# Bulk modulus, mean nearest-neighbour distance and Young's modulus computed for a set of crystals that contain silicon

We ran PBEsol calculations in GPAW 26.7.0 on 7 crystals that contain silicon and collected their bulk modulus, mean nearest-neighbour distance and Young's modulus in the table below.

| crystal | bulk modulus (GPa) | mean nearest-neighbour distance (Å) | Young's modulus (GPa) |
|---|---|---|---|
| Si2GeO6 (C2) | 37.74 | 1.65 | 77 |
| Cd2SiGeAs4 (I-4) | 64.72 | 2.44 | 80 |
| GaInCdSiAs4 (I-4) | 65.45 | 2.45 | 85 |
| Si5Ge (I-4m2) | 89.80 | 2.37 | 146 |
| TiSiO4 (F-43m) | 116.07 | 1.66 | 71 |
| VIrSi (half-Heusler) | 217.72 | 2.47 | 218 |
| WMoSi4 (Cmmm) | 225.85 | 2.59 | 453 |

On the whole, the Young's modulus goes up as the mean nearest-neighbour distance goes up. Expect some exceptions. Take Cd2SiGeAs4 (mean nearest-neighbour distance 2.44 Å, Young's modulus 80 GPa) and Si5Ge (mean nearest-neighbour distance 2.37 Å, Young's modulus 146 GPa). The first has the larger mean nearest-neighbour distance, but its Young's modulus is lower, which goes against the trend. The mean nearest-neighbour distance ranges from 1.65 Å for Si2GeO6 up to 2.59 Å for WMoSi4.